Overview of mean nearest-neighbour distance, density and minimum direct gap in crystals that contain tellurium

Calculated with PBE+D4 in VASP 6.6.1, the mean nearest-neighbour distance, density and minimum direct gap of 15 crystals that contain tellurium are collected in the table below. Unlike the other columns, the mean atomic mass comes directly from the formula.

```
crystal        structure  mean nearest-neighbour distance (Å)  density (g/cm³)  mean atomic mass (u)  minimum direct gap (eV)
BeTe         zinc blende                                2.423            5.178                    68                      3.6
Na6Te2ClO8F        Fm-3m                                2.086            3.044                    32                      2.8
MgTe           NiAs type                                2.946            4.933                    76                      2.0
ZnTe         zinc blende                                2.637            5.677                    96                      1.3
NaAlTe2           I4/mcm                                2.836            4.552                    76                      1.2
BiTeI               P3m1                                3.118            6.927                   154                      1.1
Zn2TeSe            P-4m2                                2.517            5.511                    84                      1.0
Zn3CdTe4            P3m1                                2.661            5.706                   102                      0.9
CdTe            wurtzite                                2.822            5.756                   120                      0.8
CdTe         zinc blende                                2.822            5.760                   120                      0.7
HgTe              P3_221                                2.758            9.005                   164                      0.6
Cd2TeSe            P-4m2                                2.706            5.678                   108                      0.5
Sb2Te3              Pnma                                2.911            6.584                   125                      0.4
Ga3InTe2Se2         P3m1                                2.575            5.421                    92                      0.3
Bi2Te3              R-3m                                3.104            7.915                   160                      0.3
```

The table shows a tendency for a larger minimum direct gap to go along with a lower mean atomic mass. Compared with Ga3InTe2Se2, BiTeI has the larger minimum direct gap (1.1 eV against 0.3 eV), yet its mean atomic mass, at 154 u against 92 u, is higher.